Comparison of density of states near the Fermi level and maximum atomic spin moment across crystals of space group R-3

Calculations with PBE in FLEUR MaX-R8.1 gave the density of states near the Fermi level and maximum atomic spin moment of the 9 crystals of space group R-3 shown below. The structures used here are those obtained by relaxation with PBEsol. The column of mean atomic mass derives from composition alone.

| crystal | mean atomic mass (u) | DOS within 0.2 eV of the Fermi level (states/eV per atom) | max. spin moment of an atom (μB) |
|---|---|---|---|
| VAlO3 | 25 | 0.51 | 1.6 |
| TiCrO3 | 30 | 0.31 | 2.3 |
| TiFeO3 | 30 | 0.39 | 3.5 |
| CoNiO3 | 33 | 0.40 | 0.8 |
| CaY2CrO6 | 37 | 0.56 | 1.8 |
| CuSnO3 | 46 | 1.08 | 0.0 |
| CaLa2CrO6 | 47 | 0.57 | 1.8 |
| La2CrNiO6 | 48 | 0.58 | 1.9 |
| CaLu2CrO6 | 54 | 0.54 | 1.8 |

A higher mean atomic mass generally goes with a higher density of states near the Fermi level. Compare CaLu2CrO6 and CuSnO3. The mean atomic mass is higher for CaLu2CrO6 (54 u) than for CuSnO3 (46 u), while the density of states near the Fermi level is lower for CaLu2CrO6 (0.54 states/eV per atom) than for CuSnO3 (1.08 states/eV per atom). The density of states near the Fermi level ranges from 0.31 states/eV per atom for TiCrO3 to 1.08 states/eV per atom for CuSnO3.